Calculations with SevenNet-l3i5+D3(BJ) in SevenNet yield the minimum optical phonon frequency and elastic constant C11 of the 12 crystals that contain rubidium in the table.

| crystal | min. optical phonon at Γ (cm⁻¹) | C11 (GPa) |
|---|---|---|
| RbNaI2O8 (R-3m) | 45.50 | 31 |
| Rb3W2Cl9 (P6_3/mmc) | -28.00 | 24 |
| CsRbCl2 (P4/mmm) | 35.50 | 31 |
| RbNaHI (P4mm) | 31.59 | 30 |
| Rb3Cr2Cl9 (P6_3/mmc) | 23.34 | 28 |
| RbGaH8N4 (P4/n) | 36.66 | 27 |
| RbLiIBr (R3m) | 47.48 | 15 |
| RbN3 (P4/mmm) | 86.84 | 33 |
| RbLiBrCl (R3m) | 72.23 | 25 |
| RbTlO (P4/nmm) | 26.43 | 16 |
| RbInH8N4 (P4/n) | 36.06 | 26 |
| CsRbF2 (P4/mmm) | -35.60 | 42 |

No clear relation between elastic constant C11 and minimum optical phonon frequency emerges from the table.

A negative entry in the table of phonon frequencies stands for an imaginary frequency and indicates that the structure is unstable in this form. These calculations say nothing about whether all the crystals can be made. Some of them exist only on paper.